## Calculated effective electron mass and minimum direct gap of crystals that contain oxygen

Using LAK as implemented in VASP 6.6.1, the effective electron mass and minimum direct gap were calculated for 9 crystals that contain oxygen. The results are shown below. The structures were not relaxed with the same method: that step was done earlier with r2SCAN. The mean atomic mass in the table is simply derived from the formula of each crystal.

| crystal | structure | electron mass (mₑ) | minimum direct gap (eV) | mean atomic mass (u) |
|---|---|---|---|---|
| BaSrZrTiO6 | Pmmm | 0.69 | 3.0 | 46 |
| Li2TaNbO6 | Pmm2 | 0.61 | 3.2 | 38 |
| SiGeO4 | Pc | 0.53 | 5.0 | 27 |
| SnSiO4 | Cc | 0.49 | 3.9 | 35 |
| Na2MgSiO4 | C222_1 | 0.45 | 4.4 | 20 |
| KSn2BiO6 | Fm-3m | 0.31 | 1.8 | 58 |
| ScTaSn2O6 | P4/mmm | 0.28 | 2.2 | 56 |
| MgZn4O5 | I-4m2 | 0.25 | 1.8 | 37 |
| Zn2CdO3 | Cmc2_1 | 0.16 | 0.9 | 49 |

Crystals with a larger effective electron mass mostly have a larger minimum direct gap as well. Check BaSrZrTiO6 and Na2MgSiO4 for yourself. BaSrZrTiO6 has the larger effective electron mass (0.69 mₑ, against 0.45 mₑ for Na2MgSiO4), yet its minimum direct gap (3.0 eV) is smaller than that of Na2MgSiO4 (4.4 eV). Looking down the effective electron mass column, the largest value belongs to BaSrZrTiO6 (0.69 mₑ) and the smallest to Zn2CdO3 (0.16 mₑ). Calculations of this kind do not tell us whether all of these crystals can be made. Some of them exist only on paper.